Calculated change in volume per atom and maximum gap near the Fermi level, aluminium-doped crystals

For 13 aluminium-doped crystals I ran LDA calculations in CP2K 2026.2. The table gives the resulting change in volume per atom and maximum gap near the Fermi level.

| crystal | crystal structure | defect | change in volume (%) | max. gap near the Fermi level (eV) |
|---|---|---|---|---|
| SiGe6 | Cm | Al-doped, cell of 28 atoms | 0.47 | 0.234 |
| SiGe3 | R3m | Al-doped, cell of 28 atoms | 0.83 | 0.330 |
| As2Te3 | C2/m | Al-doped, cell of 30 atoms | 0.49 | 0.343 |
| SiGe | wurtzite | Al-doped, cell of 36 atoms | 0.52 | 0.349 |
| Si2Ge | P3m1 | Al-doped, cell of 24 atoms | 1.13 | 0.380 |
| ZrNiSn | I-4m2 | Al-doped, −1% biaxial strain in the (001) plane, cell of 24 atoms | -0.46 | 0.566 |
| SiSe2 | Ibam | Al-doped, cell of 36 atoms | -0.41 | 1.310 |
| MgGeP2 | I-42d | Al-doped, cell of 32 atoms | 0.29 | 1.456 |
| ZnSnO3 | R3c | Al-doped, cell of 40 atoms | -2.08 | 1.595 |
| SiH | P-3m1 | Al-doped, cell of 36 atoms | 1.21 | 1.605 |
| GeSnO4 | P-42_1m | Al-doped, cell of 24 atoms | -3.11 | 1.854 |
| Zr2SiGeO8 | P-4m2 | Al-doped, cell of 24 atoms | -5.14 | 4.594 |
| SiCO4 | C222_1 | Al-doped, cell of 24 atoms | 10.91 | 6.939 |

Al-doped SiCO4 has the largest change in volume per atom in the table, 10.91 %. Al-doped Zr2SiGeO8 has the smallest, -5.14 %. There is no obvious link between the change in volume per atom and the maximum gap near the Fermi level in these data.